Calculated bulk modulus and mean nearest-neighbour distance of crystals that contain iron

For each of the 9 crystals that contain iron below, the bulk modulus and mean nearest-neighbour distance were calculated with PET-OMat-S, using UPET.

```
crystal              bulk modulus (GPa)  mean nearest-neighbour distance (Å)
MnFeNi2Ge2 (P-6m2)                131.4                               2.4208
FeNiPt (P3m1)                     194.1                               2.5429
Fe3Co2Pt3 (P-4m2)                 137.6                               2.6242
La4Mn3FeSi4 (I-42m)                25.7                               2.6089
TaMnFe (Amm2)                     202.6                               2.4690
MgZnFeNi (Pmm2)                    93.7                               2.6041
Mn3Fe2Ni3 (Pmmm)                  104.2                               2.5069
Fe3Ni5Pt8 (Amm2)                  194.8                               2.6221
Fe6SiGe2 (P-62m)                  142.3                               2.3774
```

The mean nearest-neighbour distance ranges from 2.3774 Å for Fe6SiGe2 to 2.6242 Å for Fe3Co2Pt3. The mean nearest-neighbour distance shows no obvious dependence on the bulk modulus across the table.